# Data for crystals of three elements: calculated density of states near the Fermi level and mean nearest-neighbour distance

This table collects calculated density of states near the Fermi level and mean nearest-neighbour distance for 15 crystals of three elements. The method throughout is r2SCAN, and the program is VASP 6.6.1. Unlike the other columns, the mean atomic mass was not calculated but simply taken from the formula.

```
crystal     structure  DOS within 0.2 eV of the Fermi level (states/eV per atom)  mean atomic mass (u)  mean nearest-neighbour distance (Å)
AlMoN2           P3m1                                                        0.7                  37.7                                1.905
TaNbW2           P2/m                                                        0.7                 160.4                                2.787
HfNi2Sb      P6_3/mmc                                                        0.7                 104.4                                2.573
TaPt4Ge         P-6m2                                                        0.6                 172.3                                2.613
ZrNbSi2          Pmmm                                                        0.5                  60.1                                2.666
HfWSi            I4mm                                                        0.4                 130.1                                2.692
Ti4CN3           R-3m                                                        0.4                  30.7                                2.123
Hf3TiN4          Cmmm                                                        0.3                  79.9                                2.225
AuPd2Bi       Heusler                                                        0.3                 154.7                                2.872
SrCo3O4        P4/mmm                                                        0.3                  41.1                                2.043
MnAuSn   half-Heusler                                                        0.3                 123.5                                2.747
CuBiH4           R-3m                                                        0.2                  46.1                                1.857
LuAgSi          P-62m                                                        0.1                 103.6                                2.727
AlAgTe2       P-42_1m                                                        0.1                  97.5                                2.781
Zn3BN3         P4/mmm                                                        0.0                  35.6                                1.741
```

The mean atomic mass and the mean nearest-neighbour distance tend to go together here. Where the mean atomic mass is higher, the mean nearest-neighbour distance is mostly larger as well. Compare TaPt4Ge with AlAgTe2: the mean atomic mass of TaPt4Ge is higher (172.3 u against 97.5 u), while its mean nearest-neighbour distance is smaller (2.613 Å against 2.781 Å). This runs against the tendency. Of the crystals listed, AuPd2Bi has the largest mean nearest-neighbour distance, at 2.872 Å, and Zn3BN3 has the smallest mean nearest-neighbour distance, at 1.741 Å.